For 8 point defects in crystals that contain tungsten, the maximum atomic spin moment and gap between filled and empty levels were calculated with HSE06, using VASP 6.6.1, and are collected in the following table. Structural relaxation had been carried out beforehand with r2SCAN.

| crystal | crystal structure | defect | max. spin moment of an atom (μB) | gap between filled and empty levels (eV) |
|---|---|---|---|---|
| Cu2WP2Cl2 | – | Nb-doped, sheet, cell of 28 atoms | 0.194 | 1.08 |
| WTeSe | – | P-doped, sheet, cell of 36 atoms | 0.196 | 0.78 |
| Mg3WN4 | Pmn2_1 | V-doped, cell of 32 atoms | 0.261 | 0.81 |
| Ba2CdWO6 | Fm-3m | Ba vacancy, cell of 29 atoms | 0.541 | 0.58 |
| WPbO4 | P2_13 | Bi-doped, cell of 24 atoms | 0.254 | 0.00 |
| HfWO5 | C2 | O vacancy (next to 2 W), cell of 27 atoms | 0.844 | 1.22 |
| Mn3WO6 | R-3 | Mo-doped, cell of 40 atoms | 4.555 | 1.78 |
| WO3 | P4/ncc | 12.5% Rh | 1.207 | 0.51 |

No clear relation between the gap between filled and empty levels and the maximum atomic spin moment can be seen in this table. Of all crystals listed, Mo-doped Mn3WO6 has the largest gap between filled and empty levels, at 1.78 eV, and Bi-doped WPbO4 the smallest, at 0.00 eV.